### Crystals that contain oxygen, calculated refractive index, density and birefringence

Below are 9 crystals that contain oxygen with their refractive index, density and birefringence. Each value was computed in the unnamed plane-wave code at the r2SCAN level.

| crystal | long-wavelength refractive index | density (g/cm³) | birefringence, extraordinary less ordinary index |
|---|---|---|---|
| PbZrO3 (P4mm) | 2.4 | 7.86 | -0.06 |
| AcClO (P4/nmm) | 1.9 | 7.14 | -0.04 |
| ScIn3O6 (R3) | 2.1 | 6.45 | -0.06 |
| Ca2ScTaO6 (Fm-3m) | 2.1 | 5.21 | 0.00 |
| ZnCO3 (R-3c) | 1.8 | 4.46 | -0.23 |
| ScVO4 (I4_1/a) | 2.4 | 4.25 | -0.17 |
| Al11InO17 (P6_3/mmc) | 1.8 | 3.66 | 0.02 |
| GaPO4 (I-4) | 1.5 | 3.07 | 0.01 |
| Na3ClO (Pm-3m) | 1.6 | 2.24 | 0.00 |

A higher refractive index usually goes with a higher density in this table. Compare ScVO4 and AcClO. ScVO4 has the higher refractive index, 2.4 against 1.9. Its density, 4.25 g/cm³, is still lower than the 7.14 g/cm³ of AcClO. Of all entries, PbZrO3 shows the highest density, 7.86 g/cm³. At the other end is Na3ClO, with 2.24 g/cm³.